We calculated the surface energy, minimum direct gap, electron affinity and ionisation energy of 12 films that contain phosphorus with PBE, using GPAW, and list them in the following table.

| crystal | crystal structure | film | surface energy (J/m²) | minimum direct gap (eV) | electron affinity (eV) | ionisation energy (eV) |
|---|---|---|---|---|---|---|
| AlInSbP(11-20) | R3m | 6.5 Å | 0.572 | 0.6 | 4.6 | 5.1 |
| Al2GaAs2P(100) | I-4m2 | 6.0 Å | 0.796 | 0.6 | 4.9 | 5.2 |
| Al3AsP2(11-20) | P3m1 | 9.9 Å | 0.814 | 1.1 | 4.6 | 5.5 |
| ZnSiP2(110) | I-42d | 17.2 Å | 0.820 | 1.1 | 4.6 | 5.5 |
| AlIn2As2P(010) | Cm | 8.4 Å | 0.558 | 1.3 | 3.9 | 5.2 |
| Al6As5P(10-10) | P31m | 6.0 Å | 0.703 | 1.3 | 4.5 | 5.5 |
| BP(10-10) | wurtzite | 13.9 Å | 1.473 | 1.5 | 4.5 | 5.0 |
| Ga3In2P5(010) | Cm | 8.0 Å | 0.673 | 1.6 | 3.9 | 5.3 |
| In3SbP2(11-20) | P3m1 | 4.4 Å | 0.341 | 1.7 | 3.6 | 5.2 |
| Al2SbP(010) | Cm | 4.1 Å | 0.507 | 1.9 | 3.7 | 5.5 |
| Al2InP2N(11-20) | P3m1 | 3.7 Å | 0.222 | 2.2 | 3.6 | 5.7 |
| KLi2PS4(100) | I-42m | 6.5 Å | 0.212 | 2.7 | 2.9 | 5.6 |

The 4 crystals that contain arsenic have a mean minimum direct gap of 1.1 eV, the others one of 1.7 eV. Across the table, a larger electron affinity generally occurs with a smaller minimum direct gap. BP(10-10) runs against this trend: its electron affinity is larger than that of AlIn2As2P(010) (4.5 eV against 3.9 eV), yet its minimum direct gap is larger (1.5 eV against 1.3 eV).